In this example, 9 copper-doped crystals are compared. Their substitution energy, distance to the site's neighbours and change in volume per atom were calculated with PET-OMat-S, using UPET.

| crystal | crystal structure | defect | substitution energy (eV) | mean distance to neighbours (Å) | change in volume (%) |
|---|---|---|---|---|---|
| Zn2CdTe3 | P3m1 | Cu-doped, cell of 24 atoms | 0.9 | 2.619 | -1.15 |
| Zn2CdS3 | P3m1 | Cu-doped, cell of 36 atoms | 1.6 | 2.351 | -0.45 |
| NbRu3 | P4/mmm | Cu-doped, −1.6% biaxial strain in the (001) plane, cell of 32 atoms | 0.1 | 2.735 | -0.21 |
| Cd2HgF6 | P-3m1 | Cu-doped, cell of 36 atoms | 2.7 | 2.352 | 0.17 |
| ThNi | Pnma | Cu-doped, cell of 32 atoms | 0.6 | 2.926 | 0.46 |
| Al4Ni3Rh | P4/mmm | Cu-doped, cell of 32 atoms | 0.8 | 2.522 | 0.57 |
| Co3Ni2Si10 | C2/m | Cu-doped, cell of 30 atoms | 1.4 | 2.389 | 0.84 |
| CoNiSi4 | Pmmn | Cu-doped, cell of 24 atoms | 1.9 | 2.391 | 1.78 |
| CsCo2As2 | I4/mmm | Cu-doped, cell of 25 atoms | 0.9 | 2.414 | 1.82 |

The smallest distance to the site's neighbours in this set, 2.351 Å, belongs to Cu-doped Zn2CdS3, and the largest distance to the site's neighbours, 2.926 Å, belongs to Cu-doped ThNi. As a rule, crystals with a larger distance to the site's neighbours are seen to have a lower substitution energy, although there are exceptions. An exception to this tendency is formed by Cu-doped Zn2CdTe3 and Cu-doped Al4Ni3Rh. The distance to the site's neighbours of Cu-doped Zn2CdTe3 is larger (2.619 Å against 2.522 Å), yet its substitution energy (0.9 eV) is higher than that of Cu-doped Al4Ni3Rh (0.8 eV). A mean distance to the site's neighbours of 2.398 Å is found for the 3 crystals that contain cobalt, and one of 2.584 Å for all the others.

Neutral defects are assumed, and the defect energies are calculated for atoms exchanged with the pure elements.